The table lists bulk modulus and band gap for 10 crystals of two elements, calculated with LDA in the unnamed code.

```
crystal  structure  bulk modulus (GPa)  band gap (eV)
MgTe      P6_3/mmc                  53           0.77
SiGe        P6_3mc                  85           0.32
FeF2        rutile                 124           0.10
SiS2          Ibam                  12           2.46
Ba3N      P6_3/mcm                  13           0.00
MgO       P6_3/mmc                 142           3.49
YGa           Cmcm                  78           0.00
ScAs     rock salt                  99           0.00
Pt3Ga        Pm-3m                 266           0.00
HfO2      P4_2/mnm                 234           3.88
```

The table shows no consistent connection between band gap and bulk modulus.